We calculate the minimum direct gaps of 10 crystals of three elements with PBEsol, using Elk 10.4.9, and collect the results in the table below. We take the crystal structures as relaxed with LDA and do not relax them again. We take the mean atomic mass directly from the formula, not from the calculations.

| crystal | structure | minimum direct gap (eV) | mean atomic mass (u) |
|---|---|---|---|
| CsICl2 | R-3m | 2.422 | 83 |
| CsPbF3 | cubic perovskite | 2.334 | 79 |
| PbZrO3 | cubic perovskite | 2.372 | 69 |
| NaLi2Bi | Heusler | 0.770 | 61 |
| ZrSnO3 | cubic perovskite | 1.678 | 52 |
| LaNbO4 | P-4m2 | 1.924 | 49 |
| ScInN2 | C2/m | 1.440 | 47 |
| Al2InP3 | I-4m2 | 1.670 | 44 |
| ScNbO4 | P-4m2 | 2.235 | 34 |
| B2PN | P-4m2 | 0.251 | 17 |

In most cases a larger minimum direct gap comes with a higher mean atomic mass. A comparison of ScNbO4 and NaLi2Bi runs against this tendency. ScNbO4 has the larger minimum direct gap of the two (2.235 eV against 0.770 eV), while its mean atomic mass (34 u) is lower than that of NaLi2Bi (61 u). Among the crystals, CsICl2 reaches the largest minimum direct gap with 2.422 eV, while B2PN shows the smallest minimum direct gap with 0.251 eV.